**Table of calculated outward shift of the neighbours and maximum shift of a host atom for point defects in crystals that contain platinum**

Calculations with PBE, carried out in CP2K, provided the outward shift of the neighbours and maximum shift of a host atom of the 12 point defects in crystals that contain platinum given in the table.

```
crystal   crystal structure                                                                        defect  mean outward shift of neighbours (Å)  max. shift of a host atom (Å)
PtSe2                     –                                    Pt-on-Se antisite, sheet, cell of 36 atoms                                  0.01                           0.03
NaPt2           cubic Laves                                                  Na vacancy, cell of 23 atoms                                 -0.03                           0.07
BaPtSb                P-6m2                                                  Pt vacancy, cell of 23 atoms                                  0.02                           0.02
PtRu3            Cu3Au type                                           Ru-on-Pt antisite, cell of 32 atoms                                 -0.02                           0.02
Pt2Si3             P6_3/mmc                                           Si-on-Pt antisite, cell of 40 atoms                                  0.04                           0.37
PdPtBiSb               P3m1                                           Pt-on-Bi antisite, cell of 36 atoms                                 -0.14                           0.20
YPtBi          half-Heusler                                                  Bi vacancy, cell of 23 atoms                                  0.10                           0.10
NaPt3B               P6/mmm                                   Na vacancy (20-fold site), cell of 29 atoms                                 -0.03                           0.35
SrPtAs             P6_3/mmc                                                  Pt vacancy, cell of 23 atoms                                  0.05                           0.05
PtS                P4_2/mmc  S-on-Pt antisite, −0.75% biaxial strain in the (001) plane, cell of 32 atoms                                  0.03                           0.05
ZrPtSi                 Pnma                                                  Si vacancy, cell of 23 atoms                                 -0.06                           0.14
PtSn2              fluorite                                                  Pt vacancy, cell of 23 atoms                                 -0.08                           0.08
```

Of the crystals listed, the Bi vacancy in YPtBi has the largest outward shift of the neighbours (0.10 Å) and the Pt-on-Bi antisite in PdPtBiSb the smallest outward shift of the neighbours (-0.14 Å). When the crystals are compared by outward shift of the neighbours, no consistent trend in the maximum shift of a host atom is observed.